## Crystals that contain bismuth: Debye temperature, Poisson's ratio, shear modulus and mean nearest-neighbour distance

This table covers Debye temperature, Poisson's ratio, shear modulus and mean nearest-neighbour distance for 7 crystals that contain bismuth. The numbers come from calculations. They were run in VASP with r2SCAN.

\begin{tabular}{lrrrrr}
\hline
crystal & structure & elastic Debye temperature (K) & Poisson's ratio & shear modulus (GPa) & mean nearest-neighbour distance (Å) \\
\hline
YBiO3 & P3m1 & 317.19 & 0.3502 & 42.23 & 2.3088 \\
InNiBi & half-Heusler & 206.09 & 0.3427 & 28.84 & 2.7645 \\
Ba2BiPO6 & Fm-3m & 442.76 & 0.2872 & 75.61 & 2.0362 \\
KMgBiH6 & P3m1 & 189.06 & 0.2296 & 6.69 & 1.9139 \\
Be6BiAsP2 & Fmm2 & 491.50 & 0.2075 & 59.98 & 2.2662 \\
RbBiO3 & cubic perovskite & 435.32 & 0.1920 & 80.08 & 2.3103 \\
B4BiP3 & Amm2 & 664.28 & 0.1561 & 123.61 & 1.9989 \\
\hline
\end{tabular}

B4BiP3 has the highest shear modulus in the table, at 123.61 GPa. KMgBiH6 has the lowest, at 6.69 GPa. The Debye temperature tends to follow the shear modulus. Crystals whose shear modulus is higher mostly have a Debye temperature that is higher. Not every pair fits. RbBiO3 has the higher shear modulus, 80.08 GPa compared with 59.98 GPa for Be6BiAsP2. Its Debye temperature, 435.32 K, is lower than the 491.50 K of Be6BiAsP2. Split the table into two groups. The 3 crystals that contain phosphorus have a mean shear modulus of 86.40 GPa. The rest average 39.46 GPa.